**Calculated elastic constant C13 and Young's modulus for crystals that contain tin**

We calculated the elastic constant C13 and Young's modulus of 13 crystals that contain tin with SevenNet-0+D3(BJ). The runs were done in SevenNet. The table below collects the results.

| crystal | C13 (GPa) | Young's modulus (GPa) |
|---|---|---|
| MgSn5O6 (P4mm) | 2.52 | 31 |
| TiSnS4 (P3m1) | 13.20 | 45 |
| Ba3ZrSn2O9 (P-3m1) | 92.04 | 217 |
| Sn3N4 (P6_3/m) | 69.17 | 77 |
| LiSn2BiO6 (P4/mmm) | 98.81 | 195 |
| KLaSn2O6 (P4/mmm) | 89.43 | 192 |
| Si6SnC7 (R3m) | 110.06 | 267 |
| Sn3Se5S (P3m1) | 24.09 | 38 |
| RbKSn2O3 (R-3m) | 2.38 | 39 |
| HfSi2SnO8 (I-4m2) | 142.66 | 248 |
| MgZnSn2O6 (R3) | 97.36 | 148 |
| Hf2SiSnO8 (I-4m2) | 126.66 | 177 |
| ZrHf2SnS8 (I-42m) | 75.70 | 32 |

In most cases, the crystals with a higher elastic constant C13 also have a higher Young's modulus. An exception appears for Hf2SiSnO8 and Ba3ZrSn2O9. Their elastic constants C13 are 126.66 GPa and 92.04 GPa, so the elastic constant C13 of Hf2SiSnO8 is higher. Their Young's moduli are 177 GPa and 217 GPa, so the Young's modulus of Hf2SiSnO8 is lower. The Young's modulus spans from 31 GPa for MgSn5O6 to 267 GPa for Si6SnC7.